In the table below, 7 crystals of three elements are listed together with their mean nearest-neighbour distance, density of states near the Fermi level and formation energy, which were calculated with HSE06 using the unnamed code.

| crystal | structure | mean nearest-neighbour distance (Å) | DOS within 0.2 eV of the Fermi level (states/eV per atom) | formation energy (eV/atom) |
|---|---|---|---|---|
| InCuAu2 | I4/mmm | 2.85 | 0.2 | -0.1492 |
| ScHfAl | P4/nmm | 2.95 | 0.7 | -0.2327 |
| MgSn2As2 | R-3m | 2.77 | 0.2 | -0.2452 |
| NiPdSi2 | Pmc2_1 | 2.32 | 0.2 | -0.5776 |
| HfV3N4 | I4/mmm | 2.06 | 0.6 | -1.1290 |
| Hf4CN2 | I-4m2 | 2.24 | 0.5 | -1.3123 |
| Zr4CN2 | I4/mmm | 2.26 | 0.4 | -1.3889 |

The lowest formation energy is obtained for Zr4CN2, with -1.3889 eV/atom, and the highest for InCuAu2, with -0.1492 eV/atom. A larger mean nearest-neighbour distance tends to go with a higher formation energy in this table. An exception is found in Zr4CN2 and HfV3N4: Zr4CN2 has the larger mean nearest-neighbour distance of the two (2.26 Å against 2.06 Å), yet its formation energy is lower than that of HfV3N4 (-1.3889 eV/atom against -1.1290 eV/atom). The 3 crystals that contain nitrogen have a mean formation energy of -1.2767 eV/atom, the others one of -0.3012 eV/atom.